Results for crystals that contain yttrium: density, maximum zone-centre phonon frequency without LO shift and mean nearest-neighbour distance

Listed here are density, maximum zone-centre phonon frequency without LO shift and mean nearest-neighbour distance for 9 crystals that contain yttrium. The values were obtained from calculations with PET-OMat-S in UPET.

\begin{tabular}{lrrrr}
\hline
crystal & structure & density (g/cm³) & max. phonon at Γ, no LO shift (cm⁻¹) & mean nearest-neighbour distance (Å) \\
\hline
YSn3 & Fm-3m & 6.60 & 102 & 3.313 \\
YPtSb & half-Heusler & 9.31 & 175 & 2.864 \\
YMgGe & P6\_3/mmc & 4.71 & 304 & 2.849 \\
YMnSi & P4/nmm & 5.18 & 345 & 2.604 \\
Y3In2N5 & R-3m & 6.70 & 558 & 2.408 \\
YSc3InN5 & R3m & 5.45 & 607 & 2.299 \\
YSc7N8 & C2/m & 4.48 & 625 & 2.242 \\
YSc2AlN4 & I-4m2 & 4.60 & 615 & 2.191 \\
YInB2N4 & Cm & 4.55 & 1256 & 1.682 \\
\hline
\end{tabular}

Where the density is higher, the maximum zone-centre phonon frequency without LO shift is usually lower. An exception is seen for Y3In2N5 and YMgGe: Y3In2N5 has the higher density of the two (6.70 g/cm³ against 4.71 g/cm³), yet its maximum zone-centre phonon frequency without LO shift is higher (558 cm⁻¹ against 304 cm⁻¹). The crystals YSc2AlN4 and YInB2N4 have nearly the same density (4.60 g/cm³ and 4.55 g/cm³) but clearly different values of maximum zone-centre phonon frequency without LO shift (615 cm⁻¹ and 1256 cm⁻¹). At the top of the range in density stands YPtSb with 9.31 g/cm³. At the bottom stands YSc7N8 with 4.48 g/cm³. Calculations of this kind do not establish that every one of these crystals can be made. Some of them exist only on paper.